## Computed change in volume per atom, distance to the site's neighbours and maximum gap near the Fermi level of niobium-doped crystals that contain oxygen

This table covers 7 niobium-doped crystals that contain oxygen. The change in volume per atom, distance to the site's neighbours and maximum gap near the Fermi level shown for each were calculated with LDA, with VASP 6.6.1 as the code.

\begin{tabular}{lrrrrr}
\hline
crystal & crystal structure & defect & change in volume (\%) & mean distance to neighbours (Å) & max. gap near the Fermi level (eV) \\
\hline
LaYTa2O8 & P2 & Nb-doped, cell of 24 atoms & -0.20 & 2.01 & 3.60 \\
HfTiO4 & P-42\_1m & Nb-doped, cell of 24 atoms & 1.81 & 1.99 & 2.54 \\
SiO2 & P4\_2/mnm & Nb-doped, cell of 24 atoms & 6.52 & 1.97 & 2.35 \\
Ta2O5 & Cmmm & Nb-doped, cell of 28 atoms & -0.09 & 1.98 & 1.97 \\
BaTiO3 & cubic perovskite & Nb-doped, cell of 40 atoms & 1.11 & 1.98 & 1.85 \\
TiSiO4 & Cmmm & Nb-doped, cell of 24 atoms & 1.74 & 1.97 & 0.99 \\
WMoO6 & P4mm & Nb-doped, cell of 32 atoms & 0.96 & 1.96 & 0.41 \\
\hline
\end{tabular}

The maximum gap near the Fermi level is largest for Nb-doped LaYTa2O8 (3.60 eV) and smallest for Nb-doped WMoO6 (0.41 eV). There is a tendency for a larger maximum gap near the Fermi level to come with a larger distance to the site's neighbours, with some exceptions. For Nb-doped SiO2 against Nb-doped BaTiO3 it works the other way: the larger maximum gap near the Fermi level belongs to Nb-doped SiO2 (2.35 eV against 1.85 eV), but the distance to the site's neighbours of Nb-doped SiO2 is smaller (1.97 Å against 1.98 Å).